**Table of density of states near the Fermi level and work function for films with (001) faces**

The table below lists the density of states near the Fermi level and work function of 7 films with (001) faces, calculated with PBEsol in CP2K 2026.2. The crystal structures were relaxed beforehand with LDA.

| crystal | crystal structure | film | DOS within 0.2 eV of the Fermi level (states/eV per atom) | work function (eV) |
|---|---|---|---|---|
| TiSi2(001) | Fddd | 8.4 Å | 0.7 | 3.894 |
| AlRu(001) | P2_13 | 7.1 Å | 0.9 | 4.671 |
| HfSi(001) | Pnma | 7.8 Å | 0.8 | 4.229 |
| Ni2CuAg(001) | – | 8 Å, Ag at the surface | 1.0 | 4.459 |
| NiCu(001) | – | 8 Å, Cu at the surface | 1.3 | 4.795 |
| TiSi(001) | Pnma | 7.4 Å | 1.0 | 4.237 |
| YTiO3(001) | Pnma | 5.2 Å | 0.5 | 2.964 |

Crystals with a larger work function generally have a higher density of states near the Fermi level as well, although the trend is not without exceptions. Compare AlRu(001) with TiSi(001): the former has the larger work function, at 4.671 eV against 4.237 eV, but its density of states near the Fermi level of 0.9 states/eV per atom is lower than the 1.0 states/eV per atom of TiSi(001). The mean density of states near the Fermi level is 0.7 states/eV per atom among the 3 crystals that contain titanium and 1.0 states/eV per atom among the rest. NiCu(001) tops the table for density of states near the Fermi level with 1.3 states/eV per atom, while YTiO3(001) comes last with 0.5 states/eV per atom.